## Point defects in crystals that contain germanium, computed distance to the site's neighbours and change in volume per atom

This entry records calculated distance to the site's neighbours and change in volume per atom for 18 point defects in crystals that contain germanium. All values were obtained with SevenNet-l3i5 as implemented in SevenNet.

```
crystal	crystal structure	defect	mean distance to neighbours (Å)	change in volume (%)
NiRuSiGe	P2_1	25% Au	2.8145	3.90
WSiGe	I4mm	20% In	2.8007	4.49
Ta2W3Si8Ge2	Fmm2	25% Ga	2.6892	-0.13
TaW3Si7Ge	Cm	11.1% Ti	2.6572	0.18
SiGe3	P3m1	In-doped, cell of 32 atoms	2.6100	1.49
Mn3Ge	P6_3/mmc	25% Ga	2.5869	-0.19
Ge3Sn	P6_3mc	16.7% Ga	2.5442	-0.57
SiGe2Sn	P3m1	Ta-doped, cell of 36 atoms	2.5140	-0.53
Si3Ge3C2	P3m1	Al-doped, cell of 32 atoms	2.3771	-1.08
Si2GeC2	R3m	8.33% In	2.2282	2.02
Mg2SiGeN4	Pc	6.25% S	2.1942	4.90
ZnGeO3	Pnma	In-doped, cell of 40 atoms	2.1615	2.04
ZnGeN2	R3m	C-doped, −0.8% biaxial strain in the (0001) plane, cell of 28 atoms	1.9409	0.51
GeO2	Pbcn	Co-doped, cell of 24 atoms	1.9097	0.52
Ge3N4	P6_3/m	8.33% Ni	1.8456	0.34
Si4GeSnN8	Pm	C-doped, cell of 28 atoms	1.8070	1.65
Si3GeO8	Cmmm	N-doped, cell of 24 atoms	1.7883	1.41
SiGeO4	C2	F-doped, cell of 36 atoms	1.7812	1.59
```

The change in volume per atom ranges from -1.08 % for Al-doped Si3Ge3C2 to 4.90 % for Mg2SiGeN4 with 6.25% S. No clear relation between the distance to the site's neighbours and the change in volume per atom is apparent in this table. Although the distance to the site's neighbours is almost identical for Mg2SiGeN4 with 6.25% S and In-doped ZnGeO3, at 2.1942 Å and 2.1615 Å, their change in volume per atom differs markedly: 4.90 % against 2.04 %.